# Results for crystals with the bcc structure: mean nearest-neighbour distance, bulk modulus and Fermi velocity

This memo collects calculated mean nearest-neighbour distance, bulk modulus and Fermi velocity for 9 crystals with the bcc structure. The calculations were run with LDA in CP2K.

| crystal | mean nearest-neighbour distance (Å) | bulk modulus (GPa) | mean Fermi velocity (×10⁵ m/s) |
|---|---|---|---|
| K | 4.43 | 4.2 | 8.272 |
| Na | 3.56 | 9.0 | 10.979 |
| Bi | 3.38 | 61.1 | 14.044 |
| Sb | 3.23 | 69.2 | 14.627 |
| As | 2.85 | 98.0 | 15.026 |
| V | 2.53 | 208.2 | 4.256 |
| Fe | 2.40 | 244.4 | 4.210 |
| Mo | 2.70 | 301.9 | 8.263 |
| Cr | 2.41 | 313.6 | 5.611 |

In most cases, a larger mean nearest-neighbour distance goes together with a higher Fermi velocity. Comparing K with As shows an exception. The mean nearest-neighbour distance of K is larger (4.43 Å against 2.85 Å), while its Fermi velocity is lower (8.272 ×10⁵ m/s against 15.026 ×10⁵ m/s). The Fermi velocity ranges from 4.210 ×10⁵ m/s for Fe to 15.026 ×10⁵ m/s for As.